**Maximum zone-centre phonon frequency without LO shift, density and volume per atom of elemental crystals from calculation**

Below are 17 elemental crystals. For each one, UPET calculations at the PET-OMat-S level give the maximum zone-centre phonon frequency without LO shift, density and volume per atom shown.

```
crystal	max. phonon at Γ, no LO shift (cm⁻¹)	density (g/cm³)	volume per atom (Å³)
Al (hcp)	285.8	2.713	16.51
Te (P3_121)	133.9	6.023	35.18
Os (hcp)	205.6	21.998	14.36
La (hcp)	40.3	6.127	37.64
W (hcp)	198.2	18.421	16.57
Ta (hcp)	181.3	16.011	18.77
Pt (hcp)	179.4	20.595	15.73
Bi (P4/nmm)	60.3	9.871	35.15
Ta (P6/mmm)	144.8	16.107	18.66
Ge (hcp)	111.3	6.225	19.37
Co (P6_3/mmc)	258.4	9.021	10.85
In (I4_1/amd)	105.4	6.672	28.58
Ti (hcp)	241.1	4.587	17.33
Cu (P6_3/mmc)	246.3	8.947	11.79
Y (hcp)	141.0	4.494	32.85
Sb (I4_1/amd)	76.9	6.861	29.47
Sm (hcp)	60.1	7.286	34.27
```

In general, a larger volume per atom goes with a lower maximum zone-centre phonon frequency without LO shift in this table. Te does not fit this tendency: its volume per atom is larger than that of Sb (35.18 Å³ against 29.47 Å³), yet its maximum zone-centre phonon frequency without LO shift is higher, 133.9 cm⁻¹ against 76.9 cm⁻¹. The maximum zone-centre phonon frequency without LO shift ranges from 40.3 cm⁻¹ for La up to 285.8 cm⁻¹ for Al.